## Values of density and volume per atom across crystals of space group P4/mmm

Using GPAW 26.7.0 at the revPBE level, we calculated the density and volume per atom of 7 crystals of space group P4/mmm. The table summarizes the results.

| crystal | density (g/cm³) | volume per atom (Å³) |
|---|---|---|
| MgSnS2 | 3.9 | 22.2 |
| Pb2SeS | 7.5 | 29.2 |
| MgSnSe2 | 5.0 | 25.2 |
| AlNi | 5.8 | 12.3 |
| MgSnTe2 | 5.4 | 30.5 |
| Pb2TeSe | 7.7 | 33.6 |
| Zr4Cu3Ir | 8.7 | 17.9 |

At the extremes of density lie Zr4Cu3Ir, with 8.7 g/cm³, and MgSnS2, with 3.9 g/cm³. The data give no clear link between the volume per atom and the density. The density of a crystal follows from its mean atomic mass in u divided by its volume per atom in Å³, times 1.6605 for a result in g/cm³. A mean density of 4.8 g/cm³ is found for the 3 crystals that contain tin, against 7.4 g/cm³ for all others.

revPBE usually gives volumes slightly larger than measured ones, and hence densities slightly too low.